Table: maximum atomic spin moment and volume per atom, crystals that contain aluminium

For each of 10 crystals that contain aluminium, the maximum atomic spin moment and volume per atom were calculated with PBE+D3(BJ), using VASP, and are entered in the table.

```
crystal            max. spin moment of an atom (μB)  volume per atom (Å³)
TiAl2PbO6 (P-3m1)                              0.25                 11.33
VAlSe2S2 (Pm)                                  0.32                 18.99
VAlSe2O2 (P-6m2)                               0.39                 14.57
VAlSe2S2 (P2/m)                                0.42                 19.15
Al2CuSiO6 (P-3m1)                              0.65                 10.22
VAlAs2I2 (Cm)                                  0.80                 26.00
TiAlO3 (P3m1)                                  0.81                 10.70
VAlAs2I2 (Amm2)                                2.33                 25.10
MnAlGaSe4 (R3m)                                4.02                 23.19
GdAlO3 (P3m1)                                  6.76                 12.31
```

In this table the volume per atom and the maximum atomic spin moment show no clear relation. The largest maximum atomic spin moment in the table is that of GdAlO3 (6.76 μB), the smallest that of TiAl2PbO6 (0.25 μB).